## Computed shear modulus, formation energy, density and Debye temperature for a set of crystals that contain yttrium

The table below lists the shear modulus, formation energy, density and Debye temperature of 18 crystals that contain yttrium, all calculated with SevenNet-l3i5+D3(BJ) in SevenNet.

| crystal | shear modulus (GPa) | formation energy (eV/atom) | density (g/cm³) | elastic Debye temperature (K) |
|---|---|---|---|---|
| Lu3YO6 (Pm) | 47.0 | -3.68 | 9.253 | 323 |
| LaLu2YO6 (Pm) | 46.8 | -3.61 | 8.136 | 335 |
| YScTa2O8 (P2) | 52.5 | -3.25 | 7.011 | 395 |
| Y4Hf3TiO14 (R-3m) | 93.5 | -3.57 | 6.901 | 523 |
| YSc2In3N6 (C2/m) | 89.0 | -0.94 | 6.681 | 521 |
| La3YO6 (Pm) | 26.3 | -3.53 | 6.409 | 273 |
| YGaIn4N6 (P3) | 47.3 | -0.37 | 6.359 | 368 |
| YGa2InO6 (P-3m1) | 69.1 | -2.28 | 5.988 | 492 |
| Y2AlGa3In2O12 (R3) | 68.3 | -2.33 | 5.985 | 498 |
| GdYSc2O6 (Pmn2_1) | 75.8 | -3.62 | 5.778 | 520 |
| La2YScO6 (R3) | 57.5 | -3.56 | 5.777 | 429 |
| Y4HfTi3O14 (R-3m) | 93.1 | -3.45 | 5.622 | 588 |
| Y2Al3GaIn2O12 (R3) | 74.8 | -2.60 | 5.564 | 546 |
| Y3SbO6 (R3) | 40.2 | -2.96 | 5.428 | 369 |
| YAlO3 (Imma) | 89.8 | -3.40 | 5.319 | 629 |
| LaYScAlO6 (R3) | 65.7 | -3.36 | 5.280 | 507 |
| YScO3 (Pnma) | 76.3 | -3.63 | 4.903 | 568 |
| YAlN2 (P3m1) | 40.6 | -1.32 | 4.203 | 430 |

Where the Debye temperature is higher, the shear modulus is usually higher too. One pair that goes against it is Y3SbO6 and Lu3YO6. Although Y3SbO6 has the higher Debye temperature, 369 K compared with 323 K, its shear modulus of 40.2 GPa is lower than the 47.0 GPa of Lu3YO6. The highest Debye temperature in the table belongs to YAlO3, at 629 K, and the lowest Debye temperature to La3YO6, at 273 K. Among the 4 crystals that contain lanthanum, the mean Debye temperature is 386 K, compared with 484 K among the others. Some of the crystals in this list exist only on paper, and calculations of this kind do not reveal which of them can be made.